For 16 point defects in crystals that contain oxygen, the maximum gap near the Fermi level, distance to the site's neighbours and substitution energy were computed with PBE, using Quantum ESPRESSO 7.5. The results are given in the table.

| crystal | crystal structure | defect | max. gap near the Fermi level (eV) | mean distance to neighbours (Å) | substitution energy (eV) |
|---|---|---|---|---|---|
| TiO2 | P4_2/mnm | Hf-doped, cell of 24 atoms | 1.930 | 2.0746 | −1.2 |
| ZrO2 | P4_2/nmc | Hf-doped, cell of 24 atoms | 4.098 | 2.0717 | −0.3 |
| Mg2Zn3O5 | R3m | F-doped, cell of 30 atoms | 1.077 | 2.2172 | 0.0 |
| MgZnO2 | P3m1 | F-doped, cell of 36 atoms | 1.540 | 2.1871 | 0.3 |
| Sr3Ti2O7 | I4/mmm | Ca-doped, cell of 24 atoms | 1.924 | 2.7609 | 0.3 |
| SrTiO3 | cubic perovskite | Ba-doped, cell of 40 atoms | 1.826 | 2.8296 | 0.4 |
| HfVO4 | Pmn2_1 | W-doped, cell of 24 atoms | 1.218 | 1.9457 | 0.6 |
| BaTiO3 | R3m | Ta-doped, cell of 35 atoms | 2.090 | 2.0134 | 0.6 |
| TiFeO3 | R3c | Ge-doped, cell of 40 atoms | 0.377 | 2.2244 | 0.9 |
| ZrTiO4 | I-4m2 | Y-doped, cell of 30 atoms | 2.336 | 2.2294 | 2.3 |
| ZnO | rock salt | S-doped, cell of 32 atoms | 0.661 | 2.3391 | 2.6 |
| TaNbO5 | Pm | Mo-doped, cell of 28 atoms | 1.400 | 1.9715 | 3.0 |
| HfGeO4 | I4_1/a | Nb-doped, cell of 24 atoms | 2.770 | 2.1875 | 3.6 |
| CsHSO4 | P2_1/c | P-doped, cell of 28 atoms | 2.773 | 2.0873 | 4.9 |
| Sr2HfTiO6 | I4/m | P-doped, cell of 40 atoms | 0.948 | 2.4215 | 7.2 |
| Zr3HfO8 | Immm | Pd-doped, cell of 24 atoms | 1.605 | 2.0666 | 9.9 |

For this set of crystals, the maximum gap near the Fermi level does not follow the substitution energy in any obvious way. The defects are neutral, and their energies are for atoms exchanged with the pure elements.